Calculations with SevenNet-l3i5 in SevenNet 0.13.0 gave the volume per atom, formation energy and density shown here for 8 crystals of space group P-62m. The mean atomic mass follows directly from the formula of each crystal and is not a result of the calculations.

```
crystal     mean atomic mass (u)  volume per atom (Å³)  formation energy (eV/atom)  density (g/cm³)
Y3TiO6                      41.1                  17.4                      -3.232              3.9
Y3CF5                       41.5                  14.4                      -2.886              4.8
Mg4AsCl5                    34.9                  25.6                      -1.504              2.3
Mg4AsBr5                    57.2                  29.6                      -1.260              3.2
Mg4AsI5                     80.7                  35.9                      -0.921              3.7
HfRhGe                     118.0                  16.7                      -0.891             11.8
ZrHfRe2Si2                 116.4                  16.1                      -0.784             12.0
Co2NiPtP2                   72.3                  12.1                      -0.378              9.9
```

The table shows a tendency for the volume per atom to be smaller in crystals whose density is higher. The tendency does not hold in every case. Compare Mg4AsI5 and Mg4AsCl5: the former has the higher density (3.7 g/cm³ against 2.3 g/cm³), but its volume per atom is larger (35.9 Å³ against 25.6 Å³). Mg4AsI5 is denser than Mg4AsCl5 although its volume per atom is larger. The reason is the mean atomic mass: 80.7 u for Mg4AsI5 against 34.9 u for Mg4AsCl5.